# Table of volume per atom, minimum optical phonon frequency and maximum zone-centre phonon frequency without LO shift: crystals of three elements

The table below lists the volume per atom, minimum optical phonon frequency and maximum zone-centre phonon frequency without LO shift of 18 crystals of three elements, all calculated with PBE+D3 in CP2K 2026.2.

| crystal | volume per atom (Å³) | min. optical phonon at Γ (cm⁻¹) | max. phonon at Γ, no LO shift (cm⁻¹) |
|---|---|---|---|
| Cs2SnI6 (Fm-3m) | 47.386 | 19.56 | 144.3 |
| AsHS3 (R-3) | 16.862 | -1120.55 | 929.4 |
| Ga3As2P (I-4m2) | 22.455 | -74.18 | 343.6 |
| LiAlAg2 (Heusler) | 15.178 | 107.00 | 366.2 |
| AlGaBi2 (P3m1) | 32.946 | 51.77 | 280.9 |
| GaAlSb2 (P-4m2) | 29.683 | -50.87 | 320.5 |
| SiPbC2 (P6_3mc) | 14.413 | 56.75 | 877.9 |
| HgCdSe2 (P3m1) | 29.323 | 17.27 | 181.3 |
| K4HgAs2 (R-3m) | 38.533 | 30.73 | 221.0 |
| SrAuSi3 (I4mm) | 19.057 | 103.82 | 361.8 |
| In2SeS (R3m) | 28.331 | 42.74 | 262.4 |
| GaIn2As3 (Imm2) | 27.144 | -64.08 | 259.7 |
| Hg3SeS2 (C2) | 24.834 | 30.33 | 322.7 |
| SnSiO4 (Cmmm) | 10.208 | 136.13 | 803.1 |
| ZnSnN2 (P3m1) | 14.119 | 84.43 | 579.8 |
| In2AsP (P-4m2) | 27.635 | 64.36 | 291.1 |
| SnPbO2 (P4mm) | 19.773 | 94.72 | 429.0 |
| SrCd2As2 (P-3m1) | 25.663 | 58.49 | 165.6 |

The volumes per atom range from 10.208 Å³ for SnSiO4 to 47.386 Å³ for Cs2SnI6. The volumes per atom and maximum zone-centre phonon frequencies without LO shift broadly run against each other: where the volume per atom is larger, the maximum zone-centre phonon frequency without LO shift is mostly lower. A case that does not fit is the comparison of AlGaBi2 (volume per atom 32.946 Å³, maximum zone-centre phonon frequency without LO shift 280.9 cm⁻¹) with SrCd2As2 (volume per atom 25.663 Å³, maximum zone-centre phonon frequency without LO shift 165.6 cm⁻¹), where the larger volume per atom is accompanied by a higher maximum zone-centre phonon frequency without LO shift. For the 3 entries that contain silicon, the volume per atom averages 14.559 Å³. The corresponding mean for the other entries is 26.658 Å³.

Any negative frequency listed in the table above represents an imaginary mode. Its presence means that the structure, as given, is not stable.